We calculated change in volume per atom and distance to the site's neighbours for 10 point defects in crystals that contain ruthenium with r2SCAN+rVV10, running the unnamed code. The values follow.

| crystal | crystal structure | defect | change in volume (%) | mean distance to neighbours (Å) |
|---|---|---|---|---|
| RuO2 | P4_2/mnm | Ag-doped, cell of 24 atoms | 2.32 | 2.16 |
| NiRuSiGe | P2_1 | 12.5% Au | 1.48 | 2.74 |
| Ru2B3 | P6_3/mmc | Ag-doped, cell of 40 atoms | 1.23 | 2.27 |
| NiRuSi2 | P2_1 | 12.5% Ir | 0.15 | 2.64 |
| Co4RuSi10 | Immm | Fe-doped, cell of 30 atoms | 0.11 | 2.32 |
| Mg3Sc2Ru | P4/mmm | Cd-doped, cell of 54 atoms | -0.40 | 3.11 |
| RuMo | WC type | Cr-doped, cell of 36 atoms | -0.71 | 2.69 |
| Al8CoCuRu2 | P4/mmm | Fe-doped, cell of 48 atoms | -0.84 | 2.48 |
| RuP2 | Pnnm | Co-doped, cell of 24 atoms | -1.14 | 2.30 |
| RuSi | P2_13 | 12.5% Fe | -1.99 | 2.64 |

- The distance to the site's neighbours is largest for Cd-doped Mg3Sc2Ru and smallest for Ag-doped RuO2.
- No clear link between distance to the site's neighbours and change in volume per atom appears here.
- Ag-doped Ru2B3 and Co-doped RuP2 match in distance to the site's neighbours (2.27 Å against 2.30 Å) but not in change in volume per atom (1.23 % against -1.14 %).